Listed below are 8 films that contain tantalum with their density of states near the Fermi level and work function, as obtained from PBE calculations in CP2K. The calculations used structures previously relaxed with PBEsol.

\begin{tabular}{lrrrr}
\hline
crystal & crystal structure & film & DOS within 0.2 eV of the Fermi level (states/eV per atom) & work function (eV) \\
\hline
HfTa2C3(110) & I4/mmm & 4.5 Å & 0.352 & 3.2 \\
TaWSi4(010) & Cmmm & 8.0 Å & 0.379 & 4.4 \\
HfTa2Si6(001) & C222 & 19.9 Å & 0.388 & 4.3 \\
Ta3CN2(010) & Ama2 & 9.0 Å & 0.477 & 4.7 \\
TaSiGe(0001) & P3\_212 & 4.4 Å & 0.588 & 4.4 \\
TaMo(110) & CsCl type & 9.0 Å & 0.800 & 4.6 \\
TaWMo2(110) & Heusler & 6.7 Å & 1.037 & 4.9 \\
TaCo3(0001) & R-3m & 4.1 Å & 1.882 & 4.5 \\
\hline
\end{tabular}

A higher density of states near the Fermi level mostly goes with a larger work function in this set. The tendency does not hold in every case. Compare TaCo3(0001) and Ta3CN2(010): the former has the higher density of states near the Fermi level (1.882 states/eV per atom against 0.477 states/eV per atom), but its work function is smaller (4.5 eV against 4.7 eV). For the 3 entries that contain silicon, the mean density of states near the Fermi level is 0.452 states/eV per atom, compared with 0.910 states/eV per atom for all other entries.